Notes on gap between filled and empty levels, maximum atomic spin moment and maximum shift of a host atom of point defects in crystals that contain oxygen

This table holds the gap between filled and empty levels, maximum atomic spin moment and maximum shift of a host atom of 7 point defects in crystals that contain oxygen, calculated with PBEsol in VASP.

```
crystal    crystal structure                                      defect  gap between filled and empty levels (eV)  max. spin moment of an atom (μB)  max. shift of a host atom (Å)
NaLiNb2O6                 R3  Nb vacancy (site 2 of 2), cell of 39 atoms                                      0.76                               0.3                           0.83
TaV2SbO10                 P4                 V vacancy, cell of 27 atoms                                      0.37                               1.1                           0.66
LaNbO4                I4_1/a                La vacancy, cell of 23 atoms                                      0.00                               0.4                           0.41
LiTaO3                   R-3                Li vacancy, cell of 39 atoms                                      0.00                               0.1                           0.15
Al2GaInO6                 R3  Al vacancy (site 1 of 2), cell of 39 atoms                                      0.00                               0.3                           0.38
ScZnGaO4                 R3m                Ga vacancy, cell of 27 atoms                                      0.00                               0.3                           0.82
Ta8Ag2O21               C2/m   O vacancy (site 6 of 8), cell of 30 atoms                                      0.00                               0.4                           0.21
```

Of all entries, the Nb vacancy in NaLiNb2O6 comes out with the largest maximum shift of a host atom (0.83 Å). The smallest maximum shift of a host atom is that of the Li vacancy in LiTaO3, at 0.15 Å. On the whole, the maximum shift of a host atom is larger where the gap between filled and empty levels is larger. One pair that does not fit is the V vacancy in TaV2SbO10 (gap between filled and empty levels 0.37 eV, maximum shift of a host atom 0.66 Å) and the Ga vacancy in ScZnGaO4 (gap between filled and empty levels 0.00 eV, maximum shift of a host atom 0.82 Å). The gap between filled and empty levels of the V vacancy in TaV2SbO10 is larger, and still its maximum shift of a host atom is smaller. Taking only the 3 crystals that contain tantalum, I get a mean maximum shift of a host atom of 0.34 Å, against 0.61 Å for all other entries.